Calculated density and formation energy for crystals of space group P2/m

For 8 crystals of space group P2/m I calculated the density and formation energy with rev-vdW-DF2, using VASP, and collected the results below.

```
crystal	density (g/cm³)	formation energy (eV/atom)
PtWTe4	9.406	-0.02
SbAsTeSe2	5.968	-0.11
PtSnTe4	8.189	-0.26
NbFeTe2Se2	6.800	-0.36
HfPtTe4	8.634	-0.48
Ti2VMoSe8	5.880	-0.85
HfSnSe2S2	5.896	-0.94
ZrMoCl4	4.599	-1.28
```

There is a rough trend. A higher formation energy usually comes with a higher density. SbAsTeSe2 and HfPtTe4 go against this. SbAsTeSe2 has the higher formation energy of the two (-0.11 eV/atom against -0.48 eV/atom), yet its density is lower: 5.968 g/cm³ against 8.634 g/cm³.